Crystals that contain silicon: minimum direct gaps

I ran AM05 calculations in SIESTA on 10 crystals that contain silicon, and the table below collects their minimum direct gaps. I used structures that had already been relaxed with LDA. The mean atomic mass is not a calculated result. It follows directly from the formula.

| crystal | structure | minimum direct gap (eV) | mean atomic mass (u) |
|---|---|---|---|
| Y2Ni2SiTe | R3m | 0.76 | 75.15 |
| Si3Ge | C2/m | 0.86 | 39.22 |
| MgSiAs2 | Pna2_1 | 1.74 | 50.56 |
| MgSiP2 | Pna2_1 | 1.85 | 28.58 |
| HfSi3O8 | C2/m | 3.34 | 32.56 |
| Si3SnO8 | C2/m | 3.41 | 27.58 |
| Si3SnO8 | Cmmm | 3.52 | 27.58 |
| Si3GeO8 | C2/m | 3.96 | 23.74 |
| Sc2Si2O7 | C2/m | 4.64 | 23.46 |
| MgSiN2 | Pna2_1 | 4.81 | 20.10 |

- I find the largest minimum direct gap for MgSiN2 (4.81 eV) and the smallest for Y2Ni2SiTe (0.76 eV).
- On the whole, a higher mean atomic mass mostly comes with a smaller minimum direct gap here.
- I note an exception in MgSiAs2 and Si3Ge. The mean atomic mass is 50.56 u for MgSiAs2 and 39.22 u for Si3Ge, and the minimum direct gap is 1.74 eV and 0.86 eV, so the minimum direct gap of MgSiAs2 is larger.
- The series MgSiN2 4.81 eV, MgSiP2 1.85 eV, MgSiAs2 1.74 eV varies a single element down its group. The minimum direct gap falls throughout.
- The 5 crystals that contain oxygen have a mean minimum direct gap of 3.77 eV. The others average 2.00 eV.